Elastic constant C33, Poisson's ratio, volume per atom and minimum optical phonon frequency for a set of crystals that contain scandium

Here you find 10 crystals that contain scandium with their elastic constant C33, Poisson's ratio, volume per atom and minimum optical phonon frequency, all calculated with MACE-MPA-0 using MACE 0.3.16.

| crystal | structure | C33 (GPa) | Poisson's ratio | volume per atom (Å³) | min. optical phonon at Γ (cm⁻¹) |
|---|---|---|---|---|---|
| Sc2CuAgS4 | I-4 | 74 | 0.418 | 23.0 | 33 |
| ScGaCu2S4 | I-42m | 79 | 0.371 | 20.3 | 66 |
| SrSc2SnO6 | R3 | 189 | 0.299 | 13.4 | 116 |
| ScInO3 | R-3c | 158 | 0.344 | 12.8 | -152 |
| LaSc2BO6 | R32 | 174 | 0.347 | 12.3 | -77 |
| Sc2InN3 | P-3m1 | 283 | 0.244 | 12.0 | 100 |
| ScAl2GaN4 | P-42m | 261 | 0.291 | 11.8 | 194 |
| Sc4GaN5 | I4/m | 354 | 0.225 | 11.1 | 79 |
| Sc2Al2InN5 | R-3m | 391 | 0.276 | 10.6 | 97 |
| Sc2AlGa2N5 | R-3m | 458 | 0.276 | 10.2 | 76 |

No crystal in the table has an elastic constant C33 above that of Sc2AlGa2N5 (458 GPa) or below that of Sc2CuAgS4 (74 GPa). A larger volume per atom tends to come with a lower elastic constant C33 here, although the pattern is not strict.

Compare SrSc2SnO6 with ScInO3: with volume per atom values of 13.4 Å³ and 12.8 Å³, the volume per atom of SrSc2SnO6 is larger. Its elastic constant C33, however, is higher, at 189 GPa against 158 GPa. A mean elastic constant C33 of 349 GPa holds for the 5 crystals that contain nitrogen, and one of 135 GPa for all others. If a frequency in this table is negative, read it as imaginary. I treat an imaginary frequency as a sign that the structure is not stable in the form given here. Whether all of these crystals can be made is not something these calculations show. Some of them exist only on paper.